**Calculated ionisation energy, electron affinity and minimum direct gap of films that contain aluminium**

Calculations with PBE+D4, carried out in CP2K 2026.2, provided the ionisation energy, electron affinity and minimum direct gap of the 11 films that contain aluminium given in the table. The geometries were not relaxed in these calculations but had been optimized earlier with PBEsol.

```
crystal,crystal structure,film,ionisation energy (eV),electron affinity (eV),minimum direct gap (eV)
AlCuTe2(110),I-42d,6.4 Å,5.058,4.90,0.293
Al2InAs2P(010),Cm,6.1 Å,5.225,4.79,0.756
InAlN2(11-20),P3m1,8.3 Å,5.307,4.24,1.064
AlSb(110),zinc blende,8.7 Å,4.961,4.23,1.270
AlGa4As5(100),I-4,9.0 Å,4.869,4.05,0.937
AlInTeC(11-20),R3m,3.6 Å,4.997,4.03,1.154
AlGa3Sb4(010),Cm,8.7 Å,4.567,3.95,1.064
GaAlN2(11-20),R3m,4.7 Å,5.321,3.91,1.472
Al2In3As4N(010),R3m,4.0 Å,5.405,3.72,1.685
GaAl3N4(11-20),P3m1,7.8 Å,5.702,3.22,2.479
AlGaPN(11-20),P3m1,3.5 Å,5.716,3.21,2.506
```

In general, a larger minimum direct gap is accompanied by a smaller electron affinity. This trend is not followed by AlSb(110) and AlGa3Sb4(010). For AlSb(110), the minimum direct gap is 1.270 eV and the electron affinity is 4.23 eV, while for AlGa3Sb4(010) they are 1.064 eV and 3.95 eV. Thus the minimum direct gap of AlSb(110) is larger, but its electron affinity is larger. The 5 crystals that contain nitrogen have a mean minimum direct gap of 1.841 eV, whereas the mean for the remaining crystals is 0.912 eV.